**Results on defect formation energy, outward shift of the neighbours and maximum shift of a host atom for point defects in crystals that contain rhenium**

Listed here are 7 point defects in crystals that contain rhenium with their defect formation energy, outward shift of the neighbours and maximum shift of a host atom, each obtained from a SevenNet-l3i5 calculation in SevenNet.

```
crystal,crystal structure,defect,defect formation energy (eV),mean outward shift of neighbours (Å),max. shift of a host atom (Å)
Re2C,P6_3/mmc,"C-on-Re antisite, cell of 24 atoms",4.719,0.00,0.077
Li2IrReO6,R3,"Ir-on-Li antisite (site 1 of 2), cell of 40 atoms",4.582,-0.04,0.132
AlRe2,I4/mmm,"Al vacancy, cell of 26 atoms",3.192,-0.01,0.082
Re2W,P-3m1,"W vacancy, cell of 23 atoms",2.506,-0.05,0.241
NbReWS6,–,"S vacancy (next to 2 Nb and 1 W), sheet, cell of 26 atoms",2.012,0.07,0.168
Re7B3,P6_3mc,"Re vacancy (site 3 of 3), cell of 39 atoms",1.771,-0.16,0.255
ReTeS,F-43m,"S-on-Te antisite, cell of 24 atoms",-0.182,-0.12,0.143
```

With some exceptions, the crystals whose defect formation energy is higher show a smaller maximum shift of a host atom. Against this trend, the W vacancy in Re2W has a higher defect formation energy than the S-on-Te antisite in ReTeS (2.506 eV and -0.182 eV), but its maximum shift of a host atom of 0.241 Å is larger than the 0.143 Å of the S-on-Te antisite in ReTeS. Among these crystals, the C-on-Re antisite in Re2C has the highest defect formation energy (4.719 eV) and the S-on-Te antisite in ReTeS the lowest (-0.182 eV).